This section records the minimum optical phonon frequency and bulk modulus calculated for 19 crystals that contain gallium. All values came from PBE+D3(BJ) calculations carried out in the unnamed code.

| crystal | structure | min. optical phonon at Γ (cm⁻¹) | bulk modulus (GPa) |
|---|---|---|---|
| AlGaTe2 | P3m1 | 13 | 26 |
| GaInSeS | R3m | 50 | 30 |
| Ga4Te2SeS | P3m1 | 20 | 30 |
| GaIn3Se3S | P3m1 | 20 | 28 |
| Ga3InSe2S2 | P3m1 | 20 | 31 |
| GaS | P6_3/mmc | 22 | 34 |
| GaIn3Se2S2 | P3m1 | 20 | 29 |
| GaCuCl4 | P2/m | -35 | 22 |
| GaInTeSe | Cm | 37 | 24 |
| Ga2TeSe | R3m | 50 | 29 |
| Ga3InSe4 | P2_1/m | 18 | 29 |
| Ga2SeS | P-3m1 | 20 | 33 |
| GaInSe3 | R3m | 31 | 36 |
| GaAgO2 | P4/mmm | -246 | 111 |
| Ga2Tl2TeSe3 | P3m1 | 19 | 29 |
| GaInTeSe | R3m | 42 | 26 |
| GaIn2Se3 | P1 | 42 | 28 |
| GaBAsN | P-6m2 | 34 | 73 |
| GaTlTeSe | P-6m2 | 16 | 26 |

Across these crystals, the bulk modulus varied without any evident pattern with respect to the minimum optical phonon frequency. Averaged over the 14 crystals that contain selenium, the minimum optical phonon frequency was 29 cm⁻¹, and over the remaining ones -42 cm⁻¹.

The phonon frequencies were listed in the table with imaginary modes given as negative numbers. Any such mode showed that the structure was not stable in this form.